# Calculated gap between filled and empty levels and maximum atomic spin moment of antimony-doped crystals that contain oxygen

The table below lists 16 antimony-doped crystals that contain oxygen with their gap between filled and empty levels and maximum atomic spin moment. All values were calculated with r2SCAN in VASP.

| crystal | crystal structure | defect | gap between filled and empty levels (eV) | max. spin moment of an atom (μB) |
|---|---|---|---|---|
| La3SO3 | R-3 | Sb-doped, cell of 28 atoms | 0.11 | 0.04 |
| Ag3SeNO3 | R3c | Sb-doped, cell of 32 atoms | 0.00 | 0.09 |
| MgTiO3 | R3c | Sb-doped, cell of 40 atoms | 0.00 | 0.16 |
| ScTaSi2O8 | I-4m2 | Sb-doped, cell of 36 atoms | 0.49 | 0.19 |
| Ba2ZnGe2O7 | P-42_1m | Sb-doped, cell of 24 atoms | 0.89 | 0.20 |
| Al2SiGeO7 | Cm | Sb-doped, cell of 44 atoms | 1.12 | 0.22 |
| Zr2HfTiO8 | C222 | Sb-doped, cell of 36 atoms | 0.28 | 0.22 |
| SnSiO4 | C222_1 | Sb-doped, cell of 24 atoms | 1.00 | 0.23 |
| Sn2O3 | – | Sb-doped, sheet, cell of 30 atoms | 0.48 | 0.24 |
| Mg2SiO4 | spinel | Sb-doped, cell of 56 atoms | 1.28 | 0.25 |
| ZrHfGe2O8 | I-4 | Sb-doped, cell of 24 atoms | 0.32 | 0.27 |
| MgSiO3 | R-3 | Sb-doped, cell of 40 atoms | 0.76 | 0.27 |
| Cu2O | Pn-3m | Sb-doped, cell of 24 atoms | 0.00 | 0.34 |
| HfTiPb2O6 | I4mm | Sb-doped, cell of 40 atoms | 0.00 | 0.54 |
| GeNi2O4 | spinel | Sb-doped, cell of 28 atoms | 0.00 | 1.63 |
| BiFeO3 | R3c | Sb-doped, cell of 40 atoms | 0.00 | 3.98 |

Averaged over the 5 crystals that contain silicon, the gap between filled and empty levels is 0.93 eV, compared with 0.19 eV for the rest. Knowing the gap between filled and empty levels of one of these crystals tells you little about its maximum atomic spin moment.